Calculations with vdW-DF-cx in SIESTA 5.4.2 were carried out for 15 crystals that contain cobalt, and the resulting maximum atomic spin moment and formation energy are collected below.

\begin{tabular}{lrrr}
\hline
crystal & structure & max. spin moment of an atom (μB) & formation energy (eV/atom) \\
\hline
CoRuSi & half-Heusler & 0.853 & -0.01 \\
AlCoNi & P3m1 & 0.922 & -0.14 \\
CoAgPdSn & Pm & 1.371 & 0.01 \\
InCoNi & P3m1 & 1.496 & 0.40 \\
CoRh & R-3m & 1.573 & 0.09 \\
Co7Ir & Fmmm & 1.575 & 0.04 \\
Co7Pd & Fmmm & 1.653 & 0.07 \\
Co2Ag & CdI2 type & 1.655 & 0.31 \\
Co2Rh & CdI2 type & 1.692 & 0.09 \\
CoPd & R-3m & 1.798 & 0.18 \\
CoNiPdPt & Pmmm & 1.845 & 0.01 \\
CrCoO3 & R3c & 2.450 & -1.70 \\
ZnCoO2 & P-6m2 & 2.586 & -1.13 \\
FeCoPdRh & Pmmm & 2.878 & 0.04 \\
FeCoCuPd & Pmmm & 2.889 & 0.07 \\
\hline
\end{tabular}

For the crystals listed, the maximum atomic spin moment shows no clear dependence on the formation energy. At the ends of the range of the maximum atomic spin moment stand FeCoCuPd (2.889 μB) and CoRuSi (0.853 μB).

Calculations of this kind do not show whether all of these crystals can be made, and some of them exist only on paper.